**Reading a table of lattice parameter a and lattice parameter b for crystals of space group Pmma**

We calculated the lattice parameter a and lattice parameter b of 6 crystals of space group Pmma with PBE+D3(BJ), running the calculations in the unnamed code. The table gathers the results. Note the difference in origin: the mean atomic mass follows from the formula, not from the calculations.

| crystal | a (Å) | mean atomic mass (u) | b (Å) |
|---|---|---|---|
| WSnS4 | 11.15 | 71.80 | 3.35 |
| VMoS4 | 11.73 | 45.86 | 3.14 |
| TaWS4 | 11.99 | 82.17 | 3.23 |
| WMoS4 | 12.12 | 68.01 | 3.15 |
| NbMoSe4 | 12.51 | 84.12 | 3.35 |
| WMoSe4 | 12.76 | 99.28 | 3.28 |

Of all the crystals listed, WMoSe4 has the largest lattice parameter a and WSnS4 the smallest lattice parameter a, with 12.76 Å and 11.15 Å. In this table, lattice parameter a and mean atomic mass tend to move in the same direction, with a larger lattice parameter a in most cases pairing with a higher mean atomic mass. The trend breaks for VMoS4 and WSnS4: VMoS4 has a larger lattice parameter a (11.73 Å, against 11.15 Å for WSnS4), but the mean atomic mass of VMoS4 is lower, at 45.86 u against 71.80 u.